# Table of Debye temperature and elastic constant C44 for crystals of space group R3m

Listed in this table are 7 crystals of space group R3m, together with their Debye temperature and elastic constant C44. All values were calculated with PET-MAD-S 1.6 using UPET.

```
crystal      elastic Debye temperature (K)  C44 (GPa)
Pt4Te3SeS4                           187.1       17.0
Si5Ge5Sn2C2                          394.8       45.3
Al7Sb5As2                            299.1       28.0
Cd5Te2SeS2                           184.6       13.7
Sn4SeS7                              284.8       25.2
Al3Cu3Ag                             370.1       45.0
ZrTi2Ta2N5                           531.8      174.5
```

Of the crystals in the table, ZrTi2Ta2N5 has the highest elastic constant C44, at 174.5 GPa, and Cd5Te2SeS2 the lowest, at 13.7 GPa. Each crystal occupies the same position in a ranking by Debye temperature as in a ranking by elastic constant C44. The 3 crystals that contain sulfur have a mean elastic constant C44 of 18.6 GPa, while the remaining crystals have a mean of 73.2 GPa.